### Computed work function and mean nearest-neighbour distance of films with (001) faces

The table below lists the work function and mean nearest-neighbour distance of 8 films with (001) faces, all calculated with PBEsol in Quantum ESPRESSO.

```
crystal       crystal structure    film  work function (eV)  mean nearest-neighbour distance (Å)
SiP2(001)                  Pa-3  11.4 Å                 5.1                               2.2193
Hf3C2N(001)                Immm  14.6 Å                 3.9                               2.2335
ZnBeHg2(001)               P2_1   6.3 Å                 4.3                               2.3963
Zr2HfN3(001)               Immm  19.3 Å                 3.0                               2.2164
LiTiO2(001)            I4_1/amd   6.3 Å                 2.4                               1.9926
Ti2N(001)              I4_1/amd   6.6 Å                 3.6                               2.0335
ScN(001)              rock salt   9.0 Å                 3.6                               2.1711
Pd4Se(001)              P-42_1c   8.5 Å                 4.8                               2.4452
```

The work function ranges from 2.4 eV for LiTiO2(001) up to 5.1 eV for SiP2(001). There is a general tendency for the mean nearest-neighbour distance to be larger in crystals whose work function is larger, with some exceptions. SiP2(001) and ZnBeHg2(001) break the pattern: SiP2(001) has the larger work function of the two (5.1 eV versus 4.3 eV), and still its mean nearest-neighbour distance (2.2193 Å) is smaller than that of ZnBeHg2(001) (2.3963 Å).